Below are calculated values for 7 crystals that contain molybdenum. The table gives the Fermi velocity and net spin moment per atom, computed with PBEsol in VASP 6.6.1. The calculations do not give the mean atomic mass. It is derived from the formula of each crystal.

```
crystal   structure  mean Fermi velocity (×10⁵ m/s)  mean atomic mass (u)  net moment per atom (μB)
CoW2Mo      Heusler                            2.52                   131                     0.358
Mn2PtMo       F-43m                            2.47                   100                     1.176
InFeMo         I4mm                            2.76                    89                     0.351
CoMo      CsCl type                            2.89                    77                     0.902
CoMo           R-3m                            4.29                    77                     0.175
CoNiMo2        P3m1                            3.07                    77                     0.173
Al3Mo    Cu3Au type                            3.91                    44                     0.191
```

In general, a higher Fermi velocity goes with a smaller net spin moment per atom. An exception to the trend: CoMo (CsCl type) has a higher Fermi velocity than CoW2Mo (2.89 ×10⁵ m/s against 2.52 ×10⁵ m/s), but a larger net spin moment per atom (0.902 μB against 0.358 μB). Of all crystals in the table, Mn2PtMo has the largest net spin moment per atom and CoNiMo2 the smallest.